## Data on mean nearest-neighbour distance and density for crystals of space group Pm

Using the unnamed code at the r2SCAN level, we calculated the mean nearest-neighbour distance and density of 21 crystals of space group Pm. The table summarizes the results.

```
crystal        mean nearest-neighbour distance (Å)  density (g/cm³)
Ag5PdSn2                                      2.88             10.1
Al4Ga3In                                      2.81              5.0
LaScBr4Cl2                                    2.79              3.7
Ge2SnPb                                       2.62              6.5
Zr2TiPtSi4                                    2.54              6.9
ZrHf4Ti2IrSi8                                 2.53              8.5
Ti3Al5Co4                                     2.53              5.3
TiTaPd2Si4                                    2.49              7.6
PdIr3Si4                                      2.40             11.5
Si7Sn                                         2.38              3.0
Ni6Pt2Si7Ge                                   2.31              8.1
Si3GeSn2P8                                    2.30              3.4
Y7ScO12                                       2.23              5.7
Al5GaIn2As5N3                                 2.13              4.8
BaSrZrTiO6                                    2.12              5.6
AlGa6InN8                                     1.94              6.0
Ta3Al3N8                                      1.90              6.6
ZrWO5                                         1.89              6.2
HfMoO5                                        1.88              6.2
SiGe4SnN8                                     1.82              5.2
Sr2SeSO6                                      1.82              4.3
```

The density of Ge2SnPb, 6.5 g/cm³, is close to that of Ta3Al3N8, 6.6 g/cm³. Their mean nearest-neighbour distances, 2.62 Å and 1.90 Å, are not. Knowing the density of a crystal in this table says little about its mean nearest-neighbour distance.